### Young's modulus, density and mean nearest-neighbour distance of crystals that contain germanium

This table holds the Young's modulus, density and mean nearest-neighbour distance that I calculated for 11 crystals that contain germanium. The calculations were done with SevenNet-l3i5 in SevenNet.

| crystal | structure | Young's modulus (GPa) | density (g/cm³) | mean nearest-neighbour distance (Å) |
|---|---|---|---|---|
| Si2GeSnO8 | C2 | 43.73 | 3.2 | 1.6735 |
| HfSiGe2N4O2 | P1 | 107.58 | 4.8 | 1.7655 |
| GeSn2N4 | P2_1/m | 109.07 | 5.5 | 1.9459 |
| Co2Ir2Si3Ge | Pm | 157.38 | 10.3 | 2.3556 |
| PtRu3SiGe3 | Pm | 139.92 | 10.2 | 2.4760 |
| CdGeAs2 | Aem2 | 42.40 | 5.2 | 2.5036 |
| Pd6SiGe2 | P-62c | 87.42 | 9.8 | 2.5098 |
| TiVSi2Ge2 | F222 | 182.37 | 5.8 | 2.5368 |
| Si2GeSn5 | Cm | 48.41 | 5.0 | 2.6488 |
| WMo2Si2Ge4 | C2/m | 209.61 | 9.0 | 2.6660 |
| W3Si2Ge4 | Fmm2 | 239.71 | 11.2 | 2.6664 |

Crystals with a higher Young's modulus mostly have a higher density as well. This does not hold for HfSiGe2N4O2 and CdGeAs2. Although HfSiGe2N4O2 has the higher Young's modulus (107.58 GPa against 42.40 GPa), its density of 4.8 g/cm³ is lower than that of CdGeAs2, 5.2 g/cm³. Averaged over the 3 crystals that contain tin, the Young's modulus is 67.07 GPa, against 145.80 GPa for the remaining ones.